The formation energy, mean nearest-neighbour distance and maximum atomic spin moment of 6 crystals that contain niobium are given below. Each value is a calculated result. The calculations used PBE in VASP.

| crystal | structure | formation energy (eV/atom) | mean nearest-neighbour distance (Å) | max. spin moment of an atom (μB) |
|---|---|---|---|---|
| TiNbFe4 | F-43m | -0.2226 | 2.53 | 1.61 |
| LiNbMnO4 | P4_322 | -2.2391 | 1.94 | 4.40 |
| Ti2NbVS8 | Pmmm | -0.9829 | 2.37 | 0.97 |
| NbVWO6 | Cm | -2.2156 | 1.98 | 1.66 |
| Ti2TaNbCo12 | I4/mmm | -0.2292 | 2.54 | 1.07 |
| NbCrC2 | R-3m | -0.2179 | 2.14 | 1.84 |

The maximum atomic spin moment mostly falls as the mean nearest-neighbour distance grows. A few crystals may break this pattern. TiNbFe4 and Ti2NbVS8 go against this tendency. TiNbFe4 has the larger mean nearest-neighbour distance, 2.53 Å against 2.37 Å. Yet its maximum atomic spin moment is larger, 1.61 μB against 0.97 μB. The mean nearest-neighbour distance ranges from 1.94 Å to 2.54 Å. The low end is LiNbMnO4. The high end is Ti2TaNbCo12.